# Films with (100) faces: surface energy and mean nearest-neighbour distance

The table lists the calculated surface energy and mean nearest-neighbour distance of 8 films with (100) faces, obtained with MACE-MPA-0 in MACE.

```
crystal,crystal structure,film,surface energy (J/m²),mean nearest-neighbour distance (Å)
ZrHfAs4(100),Pmn2_1,7.3 Å,1.2,2.6766
MgNb2S4(100),Pnnm,8.6 Å,1.2,2.4608
Pt2SiGe(100),Pmn2_1,3.7 Å,0.9,2.4406
Sr2HfSnO6(100),I4/m,11.5 Å,1.2,2.1382
SrCu2O3(100),Cmmm,9.8 Å,0.7,2.0071
MgZnO2(100),Pmn2_1,6.6 Å,1.1,1.9331
ScGaO3(100),C2/m,12.7 Å,0.5,1.9047
MgSiO3(100),C2/m,15.6 Å,0.9,1.7862
```

Surface energy and mean nearest-neighbour distance tend to rise together, a higher surface energy mostly going with a larger mean nearest-neighbour distance. Although the surface energy of MgZnO2(100) is higher than that of Pt2SiGe(100) (1.1 J/m² against 0.9 J/m²), its mean nearest-neighbour distance is smaller (1.9331 Å against 2.4406 Å).